Below you find the Fermi velocity, mean nearest-neighbour distance and band gap of 12 crystals of two elements. None of these values were measured. They were calculated with r2SCAN+D3(BJ) in VASP.

```
crystal           mean Fermi velocity (×10⁵ m/s)  mean nearest-neighbour distance (Å)  band gap (eV)
AlSb (I-4m2)                              12.375                                 2.81            0.0
PtTe (R-3m)                                8.418                                 2.60            0.0
RuS2 (CdI2 type)                           2.366                                 2.36            0.0
AsS (wurtzite)                             3.776                                 2.22            0.0
WAs2 (I4/mmm)                              5.292                                 2.65            0.0
LiC (P6_3/mmc)                             4.663                                 1.97            0.0
TaSe2 (R3m)                                2.778                                 2.59            0.0
AlAu (R-3m)                               11.058                                 2.69            0.0
AsS (rock salt)                           12.104                                 2.64            0.0
HgS (rock salt)                            5.322                                 2.75            0.0
BiI2 (I4/mmm)                              5.295                                 3.37            0.0
NbS2 (R3m)                                 2.192                                 2.47            0.0
```

There is a tendency in the table. Crystals with a higher Fermi velocity generally show a larger mean nearest-neighbour distance. It holds for most crystals, but not necessarily for all. Not every crystal follows this trend. Compare AsS (rock salt) with BiI2. AsS (rock salt) has the higher Fermi velocity of the two, 12.104 ×10⁵ m/s against 5.295 ×10⁵ m/s. Yet its mean nearest-neighbour distance is smaller, 2.64 Å against 3.37 Å. Likewise, LiC and NbS2 do not fit the tendency. The Fermi velocity of LiC, 4.663 ×10⁵ m/s, is higher than the 2.192 ×10⁵ m/s of NbS2. Even so, LiC has the smaller mean nearest-neighbour distance. Its value is 1.97 Å, while NbS2 has 2.47 Å. Compare HgS and BiI2. Their Fermi velocity is almost the same, 5.322 ×10⁵ m/s and 5.295 ×10⁵ m/s. Their mean nearest-neighbour distance is clearly different, 2.75 Å and 3.37 Å. Which crystal has the largest mean nearest-neighbour distance? The answer is BiI2, with 3.37 Å. The smallest mean nearest-neighbour distance is found for LiC, with 1.97 Å.